### Calculated work function, mean nearest-neighbour distance and density of states near the Fermi level of films with (100) faces

Here we collect calculated values of the work function, mean nearest-neighbour distance and density of states near the Fermi level for 9 films with (100) faces. Every value comes from PBE calculations run in VASP 6.6.1.

| crystal | crystal structure | film | work function (eV) | mean nearest-neighbour distance (Å) | DOS within 0.2 eV of the Fermi level (states/eV per atom) |
|---|---|---|---|---|---|
| HfWO4(100) | Cmmm | 10.2 Å | 4.7 | 1.98 | 0.5 |
| Co3PtGe4(100) | – | 11 Å, Pt at the surface | 5.1 | 2.37 | 0.5 |
| NbW2Si6(100) | C2/m | 4.0 Å | 4.7 | 2.44 | 0.9 |
| AlCoCu(100) | I4mm | 7.2 Å | 4.3 | 2.44 | 1.0 |
| ScTaRu2Si2(100) | Pmn2_1 | 6.0 Å | 4.4 | 2.47 | 0.7 |
| BaNiCuAs2(100) | I-4m2 | 8.4 Å | 3.8 | 2.55 | 0.7 |
| TaV(100) | P2_1/m | 11.0 Å | 3.7 | 2.62 | 1.6 |
| HfTiSi2Ge2(100) | C2 | 6.6 Å | 4.1 | 2.62 | 0.6 |
| LiAl3(100) | I4/mmm | 6.1 Å | 4.1 | 2.79 | 0.3 |

The largest work function in the table belongs to Co3PtGe4(100), at 5.1 eV, and the smallest to TaV(100), at 3.7 eV. There is a tendency, rather than a strict rule, for a larger mean nearest-neighbour distance to accompany a smaller work function. One case running against this is HfTiSi2Ge2(100), whose mean nearest-neighbour distance (2.62 Å) exceeds that of BaNiCuAs2(100) (2.55 Å) while its work function (4.1 eV) is larger than that of BaNiCuAs2(100) (3.8 eV).